### Surface energy, density of states near the Fermi level and maximum atomic spin moment of films with (110) faces: calculated values

Listed below are 8 films with (110) faces with their surface energy, density of states near the Fermi level and maximum atomic spin moment, calculated in GPAW at the PBE level.

| crystal | crystal structure | film | surface energy (J/m²) | DOS within 0.2 eV of the Fermi level (states/eV per atom) | max. spin moment of an atom (μB) |
|---|---|---|---|---|---|
| AlCoCu(110) | half-Heusler | 9.8 Å | 0.377 | 1.007 | 1.272 |
| MnAlInCu(110) | P4mm | 6.3 Å | 0.980 | 0.614 | 3.174 |
| VAu4(110) | I4/m | 9.2 Å | 1.008 | 0.868 | 2.048 |
| MnO(110) | rock salt | 7.9 Å | 1.039 | 0.470 | 4.249 |
| Ti2CrN3(110) | I4/mmm | 6.3 Å | 1.077 | 0.282 | 2.645 |
| Al2CoCu(110) | P4/mmm | 12.2 Å | 1.532 | 0.458 | 0.541 |
| MnCo2Au(110) | Pmm2 | 4.3 Å | 1.875 | 0.914 | 3.745 |
| Fe(110) | bcc | 4.0 Å | 2.442 | 1.207 | 2.579 |

The table shows no clear relation between the surface energy and the maximum atomic spin moment. The mean maximum atomic spin moment is 3.723 μB among the 3 crystals that contain manganese and 1.817 μB among the others. Of all entries, MnO(110) has the largest maximum atomic spin moment (4.249 μB) and Al2CoCu(110) the smallest maximum atomic spin moment (0.541 μB).